## Exercise: Debye temperature, density of states near the Fermi level and shear modulus for a set of crystals that contain tungsten

For this exercise, the Debye temperature, density of states near the Fermi level and shear modulus of 11 crystals that contain tungsten were calculated with PBE, using VASP 6.6.1, and collected in the table below.

```
crystal    structure  elastic Debye temperature (K)  DOS within 0.2 eV of the Fermi level (states/eV per atom)  shear modulus (GPa)
ZrWSi           P3m1                         252.37                                                      0.552                35.83
Ta2WCN2         Amm2                         526.99                                                      0.141               182.30
TaNb2AlW4     P4/mmm                         298.68                                                      0.867                72.87
Cs2WCl6        Fm-3m                         111.01                                                      1.470                 4.27
WMoSi4          C2/m                         660.55                                                      0.087               184.61
TaW2          I4/mmm                         333.73                                                      0.408               119.40
TaW             Imma                         292.04                                                      0.693                89.82
LiRu2W       Heusler                         380.50                                                      0.734                88.50
CrW             Cmmm                         421.65                                                      0.697               130.54
AlWCN           P3m1                         443.42                                                      0.247                75.56
PtW             Pmma                         360.25                                                      0.668               148.42
```

The density of states near the Fermi level was highest for Cs2WCl6 and lowest for WMoSi4, with values of 1.470 states/eV per atom and 0.087 states/eV per atom. On the whole, the density of states near the Fermi level was lower where the Debye temperature was higher. Comparing LiRu2W with ZrWSi gave a counterexample. The Debye temperature of LiRu2W, 380.50 K, was higher than that of ZrWSi, 252.37 K, whereas its density of states near the Fermi level, 0.734 states/eV per atom, was higher than the 0.552 states/eV per atom found for ZrWSi.